Computed mean nearest-neighbour distance, elastic constant C13 and Young's modulus for crystals of space group P-4m2

Take 8 crystals of space group P-4m2. Their mean nearest-neighbour distance, elastic constant C13 and Young's modulus, as listed below, were obtained from PET-OMAD-S calculations in UPET.

```
crystal     mean nearest-neighbour distance (Å)  C13 (GPa)  Young's modulus (GPa)
GaIn5Bi6                                 3.1200      32.29                     36
Li2CuS2                                  2.3392      29.66                     37
AlGaBi2                                  2.7447      32.82                     51
Na2InCuP2                                2.7072      22.17                     56
InBSb2                                   2.4558      51.91                     71
Pt2BrN                                   2.1609     117.85                     75
AlBAs2                                   2.2163      63.23                    132
TiNbAl4Cu2                               2.6852      81.63                    143
```

Pt2BrN has the highest elastic constant C13 here, 117.85 GPa. Na2InCuP2 has the lowest, 22.17 GPa. Now compare the elastic constant C13 with the Young's modulus. Crystals whose elastic constant C13 is higher mostly have a higher Young's modulus too. This is a tendency, not a strict rule. Compare GaIn5Bi6 with Na2InCuP2. The elastic constant C13 is 32.29 GPa for GaIn5Bi6 and 22.17 GPa for Na2InCuP2. The Young's modulus is 36 GPa for GaIn5Bi6 and 56 GPa for Na2InCuP2. So here the trend breaks, since the Young's modulus of GaIn5Bi6 is lower. 3 of the crystals contain indium. Their average elastic constant C13 comes to 35.46 GPa. The other crystals average 65.04 GPa.